## Density and volume per atom computed for elemental crystals

Below are the density and volume per atom of 8 elemental crystals. The calculations used RPBE as implemented in the unnamed code.

| crystal | density (g/cm³) | volume per atom (Å³) |
|---|---|---|
| Ni (P6/mmm) | 8.56 | 11.4 |
| Y (bcc) | 4.29 | 34.5 |
| K (Pm-3m) | 0.72 | 89.9 |
| Cr (P6/mmm) | 7.13 | 12.1 |
| Zr (bcc) | 6.44 | 23.5 |
| Si (Pm-3n) | 3.10 | 15.0 |
| Rb (Pm-3m) | 1.30 | 109.3 |
| V (Pm-3m) | 5.61 | 15.1 |

Of all entries, Rb has the largest volume per atom (109.3 Å³) and Ni the smallest volume per atom (11.4 Å³). Crystals with a larger volume per atom mostly have a lower density. Zr and Si run counter to this tendency. The volume per atom of Zr (23.5 Å³) exceeds that of Si (15.0 Å³), whereas the density of Zr (6.44 g/cm³) is higher than that of Si (3.10 g/cm³). The higher density of Zr compared with Si comes from its heavier atoms. The mean atomic mass is 91 u for Zr and 28 u for Si, and this outweighs the larger volume per atom of Zr.